Point defects in crystals that contain oxygen: calculated change in volume per atom, maximum gap near the Fermi level and distance to the site's neighbours

For 15 point defects in crystals that contain oxygen, the change in volume per atom, maximum gap near the Fermi level and distance to the site's neighbours were calculated with PBE, using the unnamed code. The results are given in the following table.

| crystal | crystal structure | defect | change in volume (%) | max. gap near the Fermi level (eV) | mean distance to neighbours (Å) |
|---|---|---|---|---|---|
| TiSe2O6 | P2_1/c | Sb-doped, cell of 36 atoms | 8.46 | 1.659 | 2.16 |
| Li2TaNbO6 | R3 | Pb-doped, cell of 40 atoms | 5.55 | 2.223 | 2.53 |
| LiAuO | I4/mmm | 8.33% Pb | 5.25 | 0.681 | 2.64 |
| Rh2O3 | R-3c | 8.33% P | 4.80 | 0.388 | 2.17 |
| AlGaGeO5 | Pc | Sn-doped, cell of 32 atoms | 4.42 | 2.301 | 2.18 |
| AlGa3O6 | R3 | Sn-doped, cell of 40 atoms | 3.02 | 2.545 | 2.15 |
| Mg2Zn3O5 | R-3m | Ag-doped, cell of 40 atoms | 1.85 | 0.562 | 2.28 |
| AlGaCu2O4 | P-3m1 | Zn-doped, cell of 32 atoms | 1.12 | 0.711 | 1.97 |
| Zr3HfO8 | Pmm2 | Y-doped, cell of 48 atoms | 0.97 | 4.110 | 2.25 |
| MgZn3Cd2O6 | C2 | 12.5% Sb | 0.96 | 0.723 | 2.14 |
| GeO2 | C2/m | V-doped, cell of 36 atoms | 0.49 | 1.650 | 1.89 |
| Ta2O5 | Cmmm | 3.33% N | 0.40 | 1.316 | 2.09 |
| LaInCu2O4 | C2/m | 25% N, +2% biaxial strain in the (001) plane | 0.22 | 0.768 | 1.77 |
| Ba2HfTiO6 | Amm2 | F-doped, cell of 40 atoms | -0.43 | 2.462 | 2.25 |
| Cu2O | Pn-3m | H-doped, cell of 24 atoms | -3.56 | 0.728 | 1.64 |

Among these crystals, Rh2O3 with 8.33% P had the smallest maximum gap near the Fermi level (0.388 eV) and Y-doped Zr3HfO8 the largest (4.110 eV). Ordering the crystals by maximum gap near the Fermi level did not bring their distance to the site's neighbours into any evident pattern. Separating the 3 crystals that contain copper from the others gave a mean maximum gap near the Fermi level of 0.736 eV for the former and 1.718 eV for the latter. Although the maximum gap near the Fermi level of MgZn3Cd2O6 with 12.5% Sb, 0.723 eV, was close to that of H-doped Cu2O, 0.728 eV, their distance to the site's neighbours differed markedly, at 2.14 Å and 1.64 Å.